The table lists the longitudinal speed of sound, volume per atom, formation energy and transverse speed of sound of 9 crystals of four elements, as calculated at the MACE-MPA-0 level with MACE 0.3.16.

| crystal | longitudinal speed of sound (km/s) | volume per atom (Å³) | formation energy (eV/atom) | transverse speed of sound (km/s) |
|---|---|---|---|---|
| Zn2CdHgS4 (P3m1) | 4.06 | 23.3 | -0.5692 | 2.006 |
| Ba2Hf2S3O3 (Fmmm) | 5.03 | 19.8 | -2.5997 | 2.901 |
| SmTiSO2 (P4/mmm) | 6.08 | 14.8 | -2.5226 | 2.968 |
| LiRePb2O6 (Fm-3m) | 3.53 | 12.9 | -1.6040 | 1.673 |
| CuAgIrMo (P3m1) | 4.20 | 15.2 | 0.0979 | 2.010 |
| Fe3CoNi5Pd3 (Pmm2) | 5.70 | 12.5 | -0.0404 | 3.076 |
| TaNb7C4N4 (C2) | 7.41 | 11.3 | -0.6072 | 3.554 |
| Si2AsP3O14 (P1) | 8.64 | 10.1 | -2.1982 | 5.080 |
| MgIn2GeO6 (P-6m2) | 5.96 | 12.3 | -1.8352 | 2.897 |

Of all entries, Si2AsP3O14 has the highest transverse speed of sound and LiRePb2O6 the lowest, with 5.080 km/s and 1.673 km/s respectively. A tendency is observed for the transverse speed of sound to be higher where the longitudinal speed of sound is higher. Not every pair fits. For SmTiSO2 the longitudinal speed of sound is 6.08 km/s and the transverse speed of sound is 2.968 km/s. For Fe3CoNi5Pd3 they are 5.70 km/s and 3.076 km/s. The transverse speed of sound of SmTiSO2 is lower, although its longitudinal speed of sound is higher.